The table lists the density of states near the Fermi level, formation energy, Fermi velocity and mean nearest-neighbour distance of 9 crystals that contain ruthenium, which we calculate with WC in SIESTA.

| crystal | structure | DOS within 0.2 eV of the Fermi level (states/eV per atom) | formation energy (eV/atom) | mean Fermi velocity (×10⁵ m/s) | mean nearest-neighbour distance (Å) |
|---|---|---|---|---|---|
| Al2NiRu | P4/mmm | 0.4 | -0.7022 | 5.240 | 2.54 |
| TaAlRhRu | P4mm | 0.6 | -0.6792 | 4.314 | 2.62 |
| CoRu3 | Imm2 | 1.1 | 0.0910 | 3.768 | 2.57 |
| NiRu | R-3m | 1.3 | 0.1680 | 3.655 | 2.56 |
| Pt3Ru | Cu3Au type | 1.5 | 0.0643 | 3.364 | 2.75 |
| NiCuRu2 | Pmmm | 1.1 | 0.2825 | 3.356 | 2.54 |
| NiRu2Mo | P2/m | 1.2 | 0.2149 | 2.835 | 2.54 |
| AlNiCuRu | P4mm | 1.0 | -0.1815 | 2.594 | 2.48 |
| CoNiRu2 | P2/m | 1.7 | 0.3999 | 2.300 | 2.51 |

The table shows a tendency for the density of states near the Fermi level to increase with the formation energy. NiCuRu2 departs from this tendency. Its formation energy is higher than that of Pt3Ru (0.2825 eV/atom against 0.0643 eV/atom), but its density of states near the Fermi level is lower (1.1 states/eV per atom against 1.5 states/eV per atom). The mean formation energy is -0.5210 eV/atom among the 3 crystals that contain aluminium and 0.2034 eV/atom among the others.